## Substitution energy, maximum gap near the Fermi level and maximum atomic spin moment across lead-doped crystals

Listed are 9 lead-doped crystals with their substitution energy, maximum gap near the Fermi level and maximum atomic spin moment, as calculated with r2SCAN in VASP 6.6.1.

```
crystal	crystal structure	defect	substitution energy (eV)	max. gap near the Fermi level (eV)	max. spin moment of an atom (μB)
AlGaB4N6	Cm	Pb-doped, cell of 72 atoms	10.54	2.0	0.2
Al2O3	Pbcn	Pb-doped, cell of 40 atoms	8.65	3.0	0.3
ScBiO3	R3c	Pb-doped, cell of 30 atoms	7.98	1.6	0.2
ScAlGaInO6	R3	Pb-doped, cell of 40 atoms	7.80	1.5	0.3
GaBN2	P3m1	Pb-doped, cell of 48 atoms	6.55	0.9	0.3
Ga3AlN4	P-43m	Pb-doped, cell of 32 atoms	6.47	1.4	0.1
Zn2GaNO2	Cmc2_1	Pb-doped, cell of 36 atoms	3.90	0.6	0.2
Ga2Ag2TeS3	C2	Pb-doped, cell of 32 atoms	1.67	0.8	0.1
Cs4AgAu3O4	Fmm2	Pb-doped, cell of 36 atoms	0.72	1.1	0.2
```

Of the crystals listed, Pb-doped AlGaB4N6 has the highest substitution energy (10.54 eV) and Pb-doped Cs4AgAu3O4 the lowest substitution energy (0.72 eV). In most cases, the substitution energy increases as the maximum gap near the Fermi level does. One exception is Pb-doped Cs4AgAu3O4 compared with Pb-doped Zn2GaNO2: its maximum gap near the Fermi level is larger (1.1 eV against 0.6 eV), but its substitution energy is lower (0.72 eV against 3.90 eV). The 4 crystals that contain aluminium have a mean substitution energy of 8.37 eV, the others one of 4.16 eV. Defect energies are for neutral defects, with atoms exchanged with the pure elements.